## Sulfur vacancies in crystals that contain sulfur, with calculated maximum atomic spin moment, defect formation energy, outward shift of the neighbours and maximum shift of a host atom

Each row of the table is one of 9 sulfur vacancies in crystals that contain sulfur, and the columns give its maximum atomic spin moment, defect formation energy, outward shift of the neighbours and maximum shift of a host atom. The numbers were calculated in the unnamed plane-wave code with PBEsol.

```
crystal     crystal structure                                               defect  max. spin moment of an atom (μB)  defect formation energy (eV)  mean outward shift of neighbours (Å)  max. shift of a host atom (Å)
TaCr3Ag2S8               R-3m  S vacancy (next to 1 Ag and 3 Cr), cell of 27 atoms                               2.7                          2.27                                 -0.40                           1.67
CaSO4                  Pmn2_1                          S vacancy, cell of 23 atoms                               1.6                         14.01                                 -0.29                           0.69
GaMo4S8                 F-43m            S vacancy (3-fold site), cell of 25 atoms                               0.0                          4.04                                 -0.07                           0.09
MnCdSeS                   R3m                          S vacancy, cell of 31 atoms                               4.2                          2.58                                 -0.15                           0.45
GaMo4Se4S4                 Cm            S vacancy (site 3 of 3), cell of 25 atoms                               0.1                          4.12                                 -0.14                           0.18
NdS                 rock salt                          S vacancy, cell of 31 atoms                               3.4                          5.11                                  0.03                           0.03
Nb3CrS6                P6_322                          S vacancy, cell of 39 atoms                               2.7                          3.68                                  0.02                           0.09
CaFeSO                 P6_3mc                          S vacancy, cell of 31 atoms                               3.1                          3.32                                 -0.59                           0.65
Nb4VS8               P6_3/mmc            S vacancy (4-fold site), cell of 25 atoms                               1.5                          3.88                                  0.00                           0.05
```

As a rule, the maximum shift of a host atom is smaller where the outward shift of the neighbours is larger. This is a tendency, not a strict law. The S vacancy in TaCr3Ag2S8 and the S vacancy in CaFeSO go against this tendency. The S vacancy in TaCr3Ag2S8 has the larger outward shift of the neighbours of the two (-0.40 Å against -0.59 Å), yet its maximum shift of a host atom (1.67 Å) is larger than that of the S vacancy in CaFeSO (0.65 Å). The largest maximum shift of a host atom here is that of the S vacancy in TaCr3Ag2S8, 1.67 Å, and the smallest is that of the S vacancy in NdS, 0.03 Å.

All defects are neutral, and their energies refer to atoms exchanged with the pure elements.